Band gaps for a set of crystals of space group P6_3mc

We calculated the band gaps of 13 crystals of space group P6_3mc. The method was HSE06, and the program was VASP. The results fill the table below. A separate method, PBE, was used earlier to relax the crystal structures. The mean atomic mass is not a calculated result. It follows directly from each formula.

| crystal | band gap (eV) | mean atomic mass (u) |
|---|---|---|
| LiCoO2 | 4.083 | 24.47 |
| SiGeO4 | 6.013 | 27.45 |
| Si2GeC3 | 2.813 | 27.47 |
| AlSbO4 | 4.378 | 35.46 |
| HfSiO4 | 6.296 | 45.10 |
| HfSi2C3 | 1.731 | 45.12 |
| Ga2InN3 | 1.565 | 49.38 |
| Ga2InP3 | 1.679 | 57.86 |
| MgZnSe2 | 2.620 | 61.91 |
| SnC | 1.501 | 65.36 |
| CaIn2AsP | 0.759 | 75.12 |
| Ga2InAs3 | 0.397 | 79.84 |
| HgS | 0.370 | 116.33 |

Sort the crystals by band gap, and the mean atomic mass mostly falls as you go. HfSiO4 and LiCoO2 go against the trend. The band gap is 6.296 eV for HfSiO4 and 4.083 eV for LiCoO2. But the mean atomic mass is 45.10 u for HfSiO4 and 24.47 u for LiCoO2, so it is higher for HfSiO4.